# Crystals of space group P6_3/mmc: density and mean nearest-neighbour distance

Listed below are the density and mean nearest-neighbour distance of 9 crystals of space group P6_3/mmc. The numbers come from calculations with PBE as the method and GPAW 26.7.0 as the code.

```json
[
  {"crystal": "Y2In", "density (g/cm³)": 5.71, "mean nearest-neighbour distance (Å)": 3.20},
  {"crystal": "CdAg3", "density (g/cm³)": 9.80, "mean nearest-neighbour distance (Å)": 2.94},
  {"crystal": "MgZn", "density (g/cm³)": 4.10, "mean nearest-neighbour distance (Å)": 2.78},
  {"crystal": "TiZn2", "density (g/cm³)": 6.54, "mean nearest-neighbour distance (Å)": 2.63},
  {"crystal": "Ti3SiGe2", "density (g/cm³)": 5.07, "mean nearest-neighbour distance (Å)": 2.58},
  {"crystal": "Li2Pt", "density (g/cm³)": 8.28, "mean nearest-neighbour distance (Å)": 2.53},
  {"crystal": "LiTaS2", "density (g/cm³)": 5.53, "mean nearest-neighbour distance (Å)": 2.33},
  {"crystal": "AlAuO2", "density (g/cm³)": 9.15, "mean nearest-neighbour distance (Å)": 2.00},
  {"crystal": "GeO2", "density (g/cm³)": 2.65, "mean nearest-neighbour distance (Å)": 1.75}
]
```

Of all crystals in the table, CdAg3 has the highest density, at 9.80 g/cm³, and GeO2 the lowest, at 2.65 g/cm³. Between the density and the mean nearest-neighbour distance, no consistent trend can be seen here. The densities here are likely to be slightly too low, since PBE usually gives volumes slightly larger than measured.